Calculated lattice parameter a and density of states near the Fermi level for crystals of space group P4/nmm that contain bismuth

We calculated lattice parameter a and density of states near the Fermi level for 11 crystals of space group P4/nmm that contain bismuth with PBEsol, using VASP 6.6.1, and put the results in the table below. Just to be clear, the mean atomic mass comes from the formula, not from the calculations.

```
crystal    a (Å)  mean atomic mass (u)  DOS within 0.2 eV of the Fermi level (states/eV per atom)
CuBiTeO   4.0001                 104.0                                                       0.08
In2BiF    4.0360                 114.4                                                       0.26
CuAuBi    4.2000                 156.5                                                       0.36
LiMgBi    4.3173                  80.1                                                       0.21
MgCuBi    4.4023                  98.9                                                       0.20
SmBiTe    4.4344                 162.3                                                       3.28
LiLaBi2   4.5248                 141.0                                                       0.31
Bi        4.5445                 209.0                                                       0.56
La2BiN    4.7687                 125.2                                                       0.14
Na2YBiSb  4.7755                  93.1                                                       0.17
BaMgBiCl  5.6536                 101.5                                                       0.28
```

The largest lattice parameter a in the table belongs to BaMgBiCl, at 5.6536 Å, and the smallest to CuBiTeO, at 4.0001 Å. Sorting by density of states near the Fermi level doesn't put lattice parameter a in any recognisable order here.